### Ionisation energy, electron affinity, band gap and surface energy of films that contain titanium

For 10 films that contain titanium, the ionisation energy, electron affinity, band gap and surface energy were calculated with PBE using Quantum ESPRESSO, and the results are collected below.

| crystal | crystal structure | film | ionisation energy (eV) | electron affinity (eV) | band gap (eV) | surface energy (J/m²) |
|---|---|---|---|---|---|---|
| Ti2N2O(010) | Cmc2_1 | 9.1 Å | 4.711 | 2.8 | 1.9 | 1.32 |
| LuTiClO3(100) | C2/m | 9.5 Å | 6.157 | 3.6 | 2.6 | 0.90 |
| SrTiO3(100) | I4/mcm | 8.3 Å | 6.090 | 3.7 | 2.4 | 0.95 |
| TiPtSi(110) | half-Heusler | 10.4 Å | 4.200 | 4.1 | 0.1 | 2.07 |
| TiSiC2(10-10) | P6_3mc | 5.6 Å | 5.178 | 4.2 | 1.0 | 1.77 |
| TiWO4(001) | P2_1/c | 9.9 Å | 4.868 | 4.7 | 0.2 | 0.73 |
| HfTiO4(001) | C2/m | 19.5 Å | 8.401 | 5.3 | 3.1 | 1.13 |
| TiO2(100) | rutile | 13.9 Å | 7.596 | 5.4 | 2.2 | 0.60 |
| TiSnO4(110) | I4_1md | 9.5 Å | 7.749 | 5.5 | 2.3 | 0.75 |
| TiGeO4(100) | P-42_1m | 6.8 Å | 7.948 | 5.6 | 2.3 | 0.66 |

In general, where the ionisation energy is higher, the band gap is larger too, with some exceptions. It does not hold for TiGeO4(100) and LuTiClO3(100). Here the crystal with the higher ionisation energy, TiGeO4(100) (7.948 eV against 6.157 eV), is also the one whose band gap is smaller (2.3 eV against 2.6 eV). Of all the crystals listed, HfTiO4(001) comes out with the highest ionisation energy (8.401 eV), while TiPtSi(110) has the lowest (4.200 eV).